## Computed mean nearest-neighbour distance and density of crystals that contain germanium

What you see in the table are the mean nearest-neighbour distance and density of 17 crystals that contain germanium, calculated with PET-OMat-S using UPET. The mean atomic mass is not a calculated result. It follows directly from the formula.

```
crystal	mean atomic mass (u)	mean nearest-neighbour distance (Å)	density (g/cm³)
Al2SiGeO7 (Cm)	24	1.713	3.7
SiGeSnO6 (P1)	35	1.715	3.8
Cu2GeSnO6 (R3)	41	1.978	6.4
Si2Ge (I4/mmm)	43	2.671	4.2
Si9Ge7 (Pm)	48	2.393	3.6
LiCoNiGe (F-43m)	49	2.439	7.3
Al2CoNi2Ge (P4mm)	50	2.495	6.9
Co2SiGe (P2_1)	55	2.337	7.8
CaGe2 (P6_3mc)	62	2.717	4.3
SiGe5 (P2_1)	65	2.477	5.1
Ba2Si3Ge (Imm2)	72	2.703	4.5
Ge5Sn (P3m1)	80	2.527	5.1
CoPtSiGe (P2_1)	89	2.409	10.7
LaFePdGe2 (F222)	89	2.655	7.8
PdGe (I-4m2)	90	2.595	8.5
SrAg2Ge2 (I4/mmm)	90	2.764	6.7
Pt2SiGe (Pmc2_1)	123	2.455	12.7
```

If you scan the density column, the top value belongs to Pt2SiGe with 12.7 g/cm³ and the bottom value to Si9Ge7 with 3.6 g/cm³. As a rough pattern, crystals with a higher density also tend to have a higher mean atomic mass, though not every pair follows it. LiCoNiGe and Ba2Si3Ge go against the trend. LiCoNiGe has the higher density of the two (7.3 g/cm³ versus 4.5 g/cm³), but its mean atomic mass of 49 u is lower than the 72 u we get for Ba2Si3Ge. Here Ba2Si3Ge has heavier atoms than LiCoNiGe and is still less dense. The explanation is the volume: each atom of Ba2Si3Ge takes 26.51 Å³, each atom of LiCoNiGe only 11.17 Å³. Density is mean atomic mass divided by volume per atom, so nothing else is needed. The same thing happens with Cu2GeSnO6 and CaGe2. Cu2GeSnO6 has a higher density than CaGe2 (6.4 g/cm³ versus 4.3 g/cm³), and still its mean atomic mass is lower, 41 u compared with 62 u. You might expect CaGe2 to be denser than Cu2GeSnO6, given its heavier atoms. But they take up more room, 24.12 Å³ per atom compared with 10.70 Å³, and since density is mean atomic mass over volume per atom, this decides it. Group the crystals into those that contain cobalt, 4 of them, and the others. The mean density is 8.2 g/cm³ for the first group and 5.9 g/cm³ for the second.